This table collects calculated refractive index, band gap and effective electron mass for 8 crystals of space group Fm-3m. All values come from PBEsol calculations carried out in VASP 6.6.1.

```
crystal    long-wavelength refractive index  band gap (eV)  electron mass (mₑ)
Cs2MgZnF6                               1.6            5.4                0.48
Cs2NaYCl6                               1.7            5.0                1.34
NbAlPb2O6                               2.6            2.5                0.56
Rb2SnCl6                                1.7            2.5                0.48
Ca2ZrTiO6                               2.3            2.4                0.56
BaCaTi2O6                               2.6            1.8                0.54
Cs2TaNbO6                               2.6            1.5                0.39
Ba2BiAsO6                               2.4            1.5                0.30
```

Crystals with a larger band gap tend to have a lower refractive index, although the relation is not strict. One exception is NbAlPb2O6: its band gap of 2.5 eV is larger than the 1.5 eV of Ba2BiAsO6, but its refractive index, 2.6, is higher than that of Ba2BiAsO6, 2.4. A mean refractive index of 2.5 is found for the 5 crystals that contain oxygen, and one of 1.7 for the remainder.